**Calculated outward shift of the neighbours, maximum shift of a host atom and gap between filled and empty levels of point defects in crystals that contain molybdenum**

This section turns to 6 point defects in crystals that contain molybdenum, whose outward shift of the neighbours, maximum shift of a host atom and gap between filled and empty levels were computed with r2SCAN+rVV10 as implemented in the unnamed code and are listed in the table that follows.

| crystal | crystal structure | defect | mean outward shift of neighbours (Å) | max. shift of a host atom (Å) | gap between filled and empty levels (eV) |
|---|---|---|---|---|---|
| MoS2 | P6_3/mmc | Mo-on-S antisite, cell of 24 atoms | -0.04 | 0.070 | 0.23 |
| WMoTe3S | P3m1 | S-on-W antisite, cell of 24 atoms | 0.13 | 0.250 | 0.00 |
| WMo3Te7Se | P3m1 | W-on-Mo antisite (site 3 of 3), cell of 36 atoms | 0.00 | 0.010 | 0.48 |
| WMoTe2S2 | P-6m2 | W vacancy, −1.6% biaxial strain in the (0001) plane, cell of 23 atoms | -0.10 | 0.296 | 0.00 |
| WMo2Te4Se2 | P-6m2 | Mo-on-W antisite, cell of 36 atoms | 0.00 | 0.009 | 0.58 |
| Mo2TeS3 | P3m1 | Mo-on-Te antisite, cell of 24 atoms | -0.05 | 0.062 | 0.00 |

On the whole, crystals with a larger gap between filled and empty levels tend to have a smaller maximum shift of a host atom, although the tendency is not without exceptions. The comparison between the Mo-on-S antisite in MoS2 and the Mo-on-Te antisite in Mo2TeS3 does not fit this picture. The gap between filled and empty levels of the Mo-on-S antisite in MoS2 is 0.23 eV, larger than the 0.00 eV of the Mo-on-Te antisite in Mo2TeS3, but the maximum shift of a host atom of the Mo-on-S antisite in MoS2 is larger, at 0.070 Å compared with 0.062 Å.